## Crystals of space group Immm compared by Young's modulus and longitudinal speed of sound

We calculated the Young's modulus and longitudinal speed of sound for 8 crystals of space group Immm with PBE in VASP, and the results are listed below.

```
crystal   Young's modulus (GPa)  longitudinal speed of sound (km/s)
Pt2Os                     340.1                                 4.7
Sc3In2N5                  279.3                                 7.5
Y2InN3                    227.8                                 6.5
ZrTi2N3                   399.9                                 8.9
MgTiB4                    419.9                                11.2
Al2InN3                   325.8                                 8.2
Al2CuAg2                  102.2                                 4.6
Zr2HfN3                   380.1                                 7.0
```

As a general tendency, the longitudinal speed of sound is higher where the Young's modulus is higher. Pt2Os and Sc3In2N5 go against this. With 340.1 GPa, Pt2Os has the higher Young's modulus (for Sc3In2N5 it is 279.3 GPa), but the longitudinal speed of sound of Pt2Os, 4.7 km/s, is lower than that of Sc3In2N5, 7.5 km/s. Here is one more case that breaks the pattern. The Young's modulus is higher for Zr2HfN3 (380.1 GPa) than for Al2InN3 (325.8 GPa), yet the longitudinal speed of sound of Zr2HfN3, 7.0 km/s, is lower than the 8.2 km/s found for Al2InN3.